**Volume per atom, minimum direct gap and formation energy of crystals that contain iodine**

The table below lists the volume per atom, minimum direct gap and formation energy of 13 crystals that contain iodine, calculated with LDA in SIESTA 5.4.2.

| crystal | structure | volume per atom (Å³) | minimum direct gap (eV) | formation energy (eV/atom) |
|---|---|---|---|---|
| TiZnI6 | R-3 | 31.301 | 0.5 | -1.0285 |
| Cu2AuI3 | P3m1 | 27.138 | 0.6 | -0.2775 |
| Be2SbI | P3m1 | 23.590 | 0.8 | 0.1199 |
| MgScTe2I | I-4m2 | 32.482 | 0.8 | -0.9978 |
| Cu5AuI6 | P3m1 | 26.921 | 1.1 | -0.2660 |
| SrCaPI | Pmm2 | 39.404 | 1.1 | -1.2827 |
| BiSbS2I2 | Pmn2_1 | 28.023 | 1.4 | -0.6942 |
| CuI | wurtzite | 25.971 | 1.7 | -0.3264 |
| Ca2BiI | P3m1 | 37.344 | 1.7 | -1.3467 |
| Ca2SbI | P3m1 | 36.194 | 2.0 | -1.4459 |
| Ca2PI | P3m1 | 30.649 | 2.1 | -1.5965 |
| YIO | P4/nmm | 22.283 | 3.5 | -3.2552 |
| Li4I3Cl | P3m1 | 26.782 | 4.2 | -1.6515 |

The minimum direct gap ranged from 0.5 eV for TiZnI6 to 4.2 eV for Li4I3Cl. The minimum direct gap and the formation energy mostly moved in opposite directions: where the minimum direct gap was larger, the formation energy was usually lower. Comparing Cu5AuI6 with TiZnI6 gave an exception. Cu5AuI6 had a larger minimum direct gap, 1.1 eV against 0.5 eV, and still a formation energy that was higher, -0.2660 eV/atom against -1.0285 eV/atom. Densities calculated with LDA are usually slightly too high, because its volumes are slightly smaller than measured. Whether all of these crystals can actually be made was not shown by the calculations, and some exist only on paper.